# Calculated formation energy, minimum direct gap and mean nearest-neighbour distance of crystals that contain oxygen

The calculations cover 11 crystals that contain oxygen. They were run with r2SCAN+D3(BJ) in the unnamed plane-wave code. The table collects the resulting formation energy, minimum direct gap and mean nearest-neighbour distance. Note the difference in origin: the mean atomic mass is set by the formula, while the other values are calculated.

| crystal | structure | formation energy (eV/atom) | minimum direct gap (eV) | mean atomic mass (u) | mean nearest-neighbour distance (Å) |
|---|---|---|---|---|---|
| H3C4S2NO | P-1 | -0.204 | 1.4 | 13 | 1.2938 |
| ScAlO3 | R3c | -3.586 | 5.4 | 24 | 1.9043 |
| SiGeO4 | P-6m2 | -2.304 | 5.1 | 27 | 1.6286 |
| CuScO2 | R-3m | -2.607 | 2.5 | 35 | 1.8900 |
| Nb2O5 | Pmmn | -2.874 | 3.4 | 38 | 1.8549 |
| Sr2MgMoO6 | I4/m | -2.949 | 2.6 | 39 | 2.0623 |
| KTi2BiO6 | C2/m | -2.601 | 2.9 | 44 | 1.9687 |
| ScTaO4 | P-4m2 | -3.376 | 3.4 | 48 | 2.0083 |
| WMoO4 | Cm | -2.052 | 1.6 | 57 | 2.0175 |
| LiBiO2 | P-6m2 | -1.445 | 1.8 | 62 | 2.2691 |
| HfO2 | Pca2_1 | -3.821 | 5.2 | 70 | 2.0568 |

H3C4S2NO has the highest formation energy here, -0.204 eV/atom. HfO2 has the lowest, -3.821 eV/atom. The formation energy and the minimum direct gap tend to move in opposite directions. A higher formation energy mostly comes with a smaller minimum direct gap. SiGeO4 and Sr2MgMoO6 do not fit the tendency. SiGeO4 has a higher formation energy (-2.304 eV/atom, against -2.949 eV/atom for Sr2MgMoO6). Its minimum direct gap is larger all the same (5.1 eV, against 2.6 eV). Split the table into two groups. The 3 crystals that contain scandium average -3.190 eV/atom in formation energy. The rest average -2.281 eV/atom.